This table holds calculated volumes per atom for 12 crystals of three elements. The method is PBE, and the program is VASP 6.6.1. The column with the mean atomic mass needs no calculation. The formula fixes it.

```
crystal,mean atomic mass (u),volume per atom (Å³)
Be5GeN2 (P3m1),18.2,9.3
Ga2SnO3 (P6/mmm),51.0,13.1
Ga2PN (I4/mmm),46.1,13.8
ZrHf2C3 (P-6m2),80.7,15.6
MgSi2C2 (I4/mmm),20.9,15.6
Be4TeSe3 (Pm-3m),50.1,16.6
TaAu2Mo2 (I4/mmm),153.4,18.7
Mg3IrSn2 (P4/mmm),83.8,21.0
TaSe2F (P4/mmm),89.5,25.6
Ge2Sb2Te5 (Cm),114.1,32.2
AlGa3Sb2 (P6/mmm),79.9,35.5
MgCd3Te4 (Cm),109.0,35.9
```

Crystals with a larger volume per atom mostly have a higher mean atomic mass too. AlGa3Sb2 and TaAu2Mo2 go against this. AlGa3Sb2 has the larger volume per atom, 35.5 Å³ to 18.7 Å³, while its mean atomic mass of 79.9 u is lower than the 153.4 u of TaAu2Mo2. The volume per atom ranges from 9.3 Å³ for Be5GeN2 up to 35.9 Å³ for MgCd3Te4. Mean volume per atom: 28.2 Å³ for the 3 crystals that contain tellurium, 18.7 Å³ for all others.